For 19 crystals of four elements, the minimum direct gaps were calculated in GPAW 26.7.0 with HSE06@PBE. The results are tabulated here. Geometries come from an earlier relaxation with PBEsol. Mean atomic mass: from the formula, not computed.

\begin{tabular}{lrr}
\hline
crystal & mean atomic mass (u) & minimum direct gap (eV) \\
\hline
Si2SnCO8 (P3m1) & 26.2 & 4.69 \\
KAlMo2O8 (P-3m1) & 32.2 & 5.75 \\
AlGa2InP4 (Cm) & 50.6 & 2.05 \\
Li2HIO (Pnma) & 31.6 & 5.49 \\
Cs2Pt3Se2S2 (Fmm2) & 119.2 & 2.52 \\
Sr2ZrSnO6 (P4mm) & 48.1 & 4.79 \\
MgZnCdTe3 (P6\_3mc) & 97.5 & 1.80 \\
Si2GeSnO8 (C2/m) & 31.3 & 4.51 \\
Zn3CdSeS3 (P3m1) & 60.5 & 1.72 \\
Al6SbAs3P2 (P31m) & 47.5 & 2.45 \\
LaInTeSe (R3m) & 115.1 & 1.87 \\
Al2Ga2P3Cl3 (C2) & 39.3 & 1.98 \\
Cd5PbSe3S3 (Cm) & 91.9 & 2.09 \\
MgCd3Sn4O8 (P3m1) & 60.3 & 1.52 \\
Ga3InB2P6 (P3m1) & 44.3 & 0.89 \\
Li2BiSbO6 (R3) & 44.1 & 3.42 \\
YAlGa2As4 (Pm) & 69.4 & 0.94 \\
MgZnSi2N4 (P2\_1) & 25.2 & 5.52 \\
MgGa4CdO8 (F-43m) & 38.8 & 3.88 \\
\hline
\end{tabular}

A larger minimum direct gap mostly goes with a lower mean atomic mass in this table. One case against the trend: for Cs2Pt3Se2S2 the minimum direct gap is 2.52 eV and the mean atomic mass is 119.2 u, for Ga3InB2P6 the minimum direct gap is 0.89 eV and the mean atomic mass is 44.3 u. The larger minimum direct gap here comes with the higher mean atomic mass. Similar minimum direct gap, different mean atomic mass: AlGa2InP4 with 2.05 eV and 50.6 u, Cd5PbSe3S3 with 2.09 eV and 91.9 u. The largest minimum direct gap belongs to KAlMo2O8, at 5.75 eV. The smallest minimum direct gap belongs to Ga3InB2P6, at 0.89 eV. Averaged over the 3 crystals that contain silicon, the minimum direct gap is 4.91 eV. Averaged over the others, it is 2.70 eV.